## Calculated formation energy and minimum direct gap for a set of crystals of space group Cmcm that contain sulfur

We report the formation energy and minimum direct gap of 12 crystals of space group Cmcm that contain sulfur. All values were obtained from PBEsol calculations performed with VASP.

```json
[
  {"crystal": "BaSO4", "formation energy (eV/atom)": -2.359, "minimum direct gap (eV)": 5.80},
  {"crystal": "BaCaSO", "formation energy (eV/atom)": -2.334, "minimum direct gap (eV)": 2.02},
  {"crystal": "Na2SO4", "formation energy (eV/atom)": -1.907, "minimum direct gap (eV)": 5.28},
  {"crystal": "BaZnSO", "formation energy (eV/atom)": -1.879, "minimum direct gap (eV)": 2.38},
  {"crystal": "SrScCuS3", "formation energy (eV/atom)": -1.686, "minimum direct gap (eV)": 1.05},
  {"crystal": "BaMg2S3", "formation energy (eV/atom)": -1.476, "minimum direct gap (eV)": 2.73},
  {"crystal": "SrCuBiS3", "formation energy (eV/atom)": -0.950, "minimum direct gap (eV)": 1.61},
  {"crystal": "Cs2PbS3", "formation energy (eV/atom)": -0.738, "minimum direct gap (eV)": 0.53},
  {"crystal": "AgBiSCl2", "formation energy (eV/atom)": -0.644, "minimum direct gap (eV)": 1.05},
  {"crystal": "LiAgS", "formation energy (eV/atom)": -0.620, "minimum direct gap (eV)": 2.06},
  {"crystal": "CsCuS2", "formation energy (eV/atom)": -0.595, "minimum direct gap (eV)": 1.05},
  {"crystal": "KCuS2", "formation energy (eV/atom)": -0.555, "minimum direct gap (eV)": 0.83}
]
```

The largest minimum direct gap in the table, 5.80 eV, belongs to BaSO4, and the smallest, 0.53 eV, to Cs2PbS3. In general, the minimum direct gap is smaller where the formation energy is higher, although the relation is not strict. A counterexample is given by LiAgS and SrScCuS3. With a formation energy of −0.620 eV/atom, LiAgS exceeds SrScCuS3 (−1.686 eV/atom) in this respect, but its minimum direct gap, 2.06 eV, is larger than the 1.05 eV found for SrScCuS3. Separating the 4 crystals that contain oxygen from the rest gives mean minimum direct gap values of 3.87 eV and 1.36 eV, respectively. The comparison of BaSO4 with BaCaSO is instructive: the formation energy is practically equal (−2.359 eV/atom versus −2.334 eV/atom), while the minimum direct gap differs clearly (5.80 eV versus 2.02 eV).

These results do not show that every crystal considered can be synthesised. Several of the structures are hypothetical.